**Maximum gap near the Fermi level and defect formation energy of point defects in crystals that contain aluminium from calculation**

The following table reports calculated maximum gap near the Fermi level and defect formation energy for 15 point defects in crystals that contain aluminium, obtained with PBEsol in ABINIT 10.8.3.

```
crystal      crystal structure                                                               defect  max. gap near the Fermi level (eV)  defect formation energy (eV)
ScAlGaInN4                P2/m                                  In-on-Al antisite, cell of 32 atoms                                1.87                           3.4
GaAlN2                   P-4m2                                     H interstitial, cell of 33 atoms                                2.68                           3.0
AlInP2                   P-4m2  In vacancy, −1% biaxial strain in the (001) plane, cell of 31 atoms                                1.14                           4.0
AlGa2InP4                   Cm                           Ga vacancy (site 1 of 2), cell of 31 atoms                                0.42                           4.0
ScAl2GaO6                   R3                                  Al-on-Ga antisite, cell of 40 atoms                                4.52                          -2.8
Al7Te10                    R32                           Te vacancy (site 1 of 5), cell of 33 atoms                                0.81                           2.3
Sc5Al2N7                  C2/m                           Sc vacancy (site 2 of 3), cell of 41 atoms                                0.63                           9.2
Sc5Al3N8                 P-6m2                            N vacancy (site 2 of 5), cell of 47 atoms                                0.83                           4.1
YAl2GaN4                 P-42m                                          Y vacancy, cell of 31 atoms                                1.20                           8.1
Na2AlGaO4                   Pc                                  Al-on-Ga antisite, cell of 32 atoms                                3.39                          -2.8
Al2O3                     R-3c                                          O vacancy, cell of 39 atoms                                4.07                           7.0
Al2InP3                   Imm2                                  Al-on-In antisite, cell of 30 atoms                                1.48                          -0.7
Al3Ga2As2P3                 Cm                  Ga vacancy (next to 2 As and 2 P), cell of 29 atoms                                1.14                           4.1
Al3In2As3P2                R3m                     P-on-As antisite (site 2 of 3), cell of 30 atoms                                0.87                          -0.1
Al3GaO6                     Cm                           Al vacancy (site 3 of 3), cell of 29 atoms                                3.88                          12.8
```

The maximum gap near the Fermi level ranges from 0.42 eV for the Ga vacancy in AlGa2InP4 to 4.52 eV for the Al-on-Ga antisite in ScAl2GaO6. The maximum gap near the Fermi level does not follow the defect formation energy in any clear way across the table. For the 4 crystals that contain oxygen, we obtain a mean maximum gap near the Fermi level of 3.96 eV, while the rest average 1.19 eV.

Only neutral defects are considered here, and the energies assume that atoms are exchanged with the pure elements.